**Refractive index at 193 nm, onset of strong absorption, extinction coefficient at 193 nm and reflectance at 589 nm of selected crystals that contain oxygen**

For 9 crystals that contain oxygen, the refractive index at 193 nm, onset of strong absorption, extinction coefficient at 193 nm and reflectance at 589 nm given below were computed with VASP at the r2SCAN (shifted to the HSE06 gap) level.

<table>
<tr><th>crystal</th><th>refractive index at 193 nm</th><th>onset of absorption above 10 per μm (eV)</th><th>extinction coefficient at 193 nm</th><th>reflectance at 589 nm (%)</th></tr>
<tr><td>Ca3SiO (Pm-3m)</td><td>1.02</td><td>0.7</td><td>1.584</td><td>33</td></tr>
<tr><td>CuCNO (P6_3mc)</td><td>1.71</td><td>4.9</td><td>0.951</td><td>10</td></tr>
<tr><td>MgZnGa2In2O8 (Pm)</td><td>2.03</td><td>4.7</td><td>0.368</td><td>9</td></tr>
<tr><td>ZnSiO3 (R3c)</td><td>2.09</td><td>7.3</td><td>0.016</td><td>9</td></tr>
<tr><td>BaHfAs2O8 (P-3m1)</td><td>2.10</td><td>6.9</td><td>0.011</td><td>7</td></tr>
<tr><td>ZnGeO3 (R3c)</td><td>2.20</td><td>5.1</td><td>0.287</td><td>11</td></tr>
<tr><td>Ba2TaBiO6 (R-3)</td><td>2.65</td><td>4.2</td><td>1.494</td><td>15</td></tr>
<tr><td>Ta2PdO6 (P-42_1m)</td><td>2.75</td><td>1.7</td><td>1.415</td><td>44</td></tr>
<tr><td>TaNbAl2O8 (P2)</td><td>2.77</td><td>5.3</td><td>0.894</td><td>13</td></tr>
</table>

The reflectance at 589 nm ranges from 7 % for BaHfAs2O8 to 44 % for Ta2PdO6. The extinction coefficient at 193 nm generally follows the reflectance at 589 nm, being higher in crystals whose reflectance at 589 nm is higher. One departure from the trend concerns ZnGeO3 and CuCNO: the reflectance at 589 nm of ZnGeO3 is higher (11 % versus 10 %), yet its extinction coefficient at 193 nm (0.287) is lower than that of CuCNO (0.951).